Results of a calculation of gap between filled and empty levels and maximum atomic spin moment for point defects in crystals that contain oxygen

The following table gives calculated values of gap between filled and empty levels and maximum atomic spin moment for 8 point defects in crystals that contain oxygen. The calculations were carried out in the unnamed code at the r2SCAN+D3(BJ) level. As a preliminary step, the crystal structures had been relaxed with r2SCAN, and these structures were then used unchanged.

\begin{tabular}{lrrrr}
\hline
crystal & crystal structure & defect & gap between filled and empty levels (eV) & max. spin moment of an atom (μB) \\
\hline
CaSeO4 & I4\_1/a & H-doped, cell of 24 atoms & 1.64 & 0.43 \\
GaCuW2O8 & P2 & 12.5\% N & 1.02 & 0.65 \\
Ta2O5 & Cmmm & As-doped, cell of 28 atoms & 0.79 & 0.38 \\
YScSi2O7 & C2 & Ga-doped, cell of 33 atoms & 0.49 & 0.61 \\
Li3BiO4 & P2/c & 12.5\% F & 0.00 & 0.23 \\
Na2LiRh3O6 & C2/m & Na vacancy, cell of 35 atoms & 0.00 & 0.08 \\
MgZnO2 & P3m1 & Zn vacancy (site 1 of 3), cell of 47 atoms & 0.00 & 0.19 \\
CO2 & P3\_121 & B-doped, cell of 54 atoms & 0.00 & 0.09 \\
\hline
\end{tabular}

On the whole, the maximum atomic spin moment is larger where the gap between filled and empty levels is larger, even if not every pair of crystals follows this pattern. One pair that departs from this trend is H-doped CaSeO4 and GaCuW2O8 with 12.5% N. Although the gap between filled and empty levels of H-doped CaSeO4 is larger (1.64 eV compared with 1.02 eV), its maximum atomic spin moment of 0.43 μB is smaller than the 0.65 μB found for GaCuW2O8 with 12.5% N.